# Mean nearest-neighbour distance and electron affinity across films with (010) faces

So what we're looking at is mean nearest-neighbour distance and electron affinity for 9 films with (010) faces, all calculated with PBE in GPAW.

```
crystal          crystal structure    film  mean nearest-neighbour distance (Å)  electron affinity (eV)
CdP2(010)                   Pna2_1   8.2 Å                                2.335                   4.139
LiAg3Br4(010)                 C2/m   6.1 Å                                2.648                   4.173
ZrO2(010)                   P2_1/c   7.9 Å                                2.021                   1.653
Si2GeC(010)                     Cm   8.6 Å                                2.005                   4.782
Al2AsP(010)                     Cm   6.0 Å                                2.385                   5.077
GaAlSb2(010)                    Cm  11.0 Å                                2.780                   4.070
GaIn2Sb2As(010)               Imm2  20.2 Å                                2.661                   4.491
Al3AsP2(010)                  Imm2  17.6 Å                                2.385                   4.469
BaF2(010)                     Pnma   8.2 Å                                2.585                   1.042
```

The electron affinity spans from 1.042 eV for BaF2(010) up to 5.077 eV for Al2AsP(010). If you try to match mean nearest-neighbour distance against electron affinity, nothing systematic comes out here. Take the 3 crystals that contain arsenic. Their mean electron affinity is 4.679 eV. For the remaining crystals it's 3.310 eV.